# Table of maximum atomic spin moment and maximum gap near the Fermi level for point defects in crystals that contain sulfur

The table covers 13 point defects in crystals that contain sulfur. Its columns give the maximum atomic spin moment and maximum gap near the Fermi level. Every value comes from a calculation with PBEsol in VASP 6.6.1.

```
crystal,crystal structure,defect,max. spin moment of an atom (μB),max. gap near the Fermi level (eV)
Cu2SiS3,Cmc2_1,"Cd-doped, cell of 36 atoms",0.159,0.569
AlGaS3,R3c,"S-on-Al antisite, cell of 40 atoms",0.230,0.660
BaS,I4/mmm,"12.5% Sb, +1% biaxial strain in the (001) plane",0.246,0.951
As2S3,–,"Cl-doped, sheet, cell of 20 atoms",0.312,0.972
InPS4,C2,"5% As, +0.75% biaxial strain in the (100) plane",0.345,1.187
LaGaS2O,Pbcm,"As-doped, cell of 40 atoms",0.237,1.312
Al2SeS,–,"4.17% Cd, sheet",0.085,1.411
ZnS,I-4m2,"H interstitial, −1% biaxial strain in the (001) plane, cell of 33 atoms",0.208,1.696
Be3CdSe3S,R3m,"Cd-on-S antisite, cell of 32 atoms",0.192,1.699
ZnAl2S4,I-4,10% Ge,0.186,1.749
BaNa4S2I2,P4/mmm,25% Te,0.255,2.097
Al2CdS4,I-4,"In-doped, cell of 35 atoms",0.253,2.118
BaAl2Se2S2,Cccm,"As-doped, cell of 28 atoms",0.316,2.191
```

The maximum gap near the Fermi level is largest for As-doped BaAl2Se2S2 and smallest for Cd-doped Cu2SiS3. The values are 2.191 eV and 0.569 eV. The table shows no clear relation between the maximum atomic spin moment and the maximum gap near the Fermi level.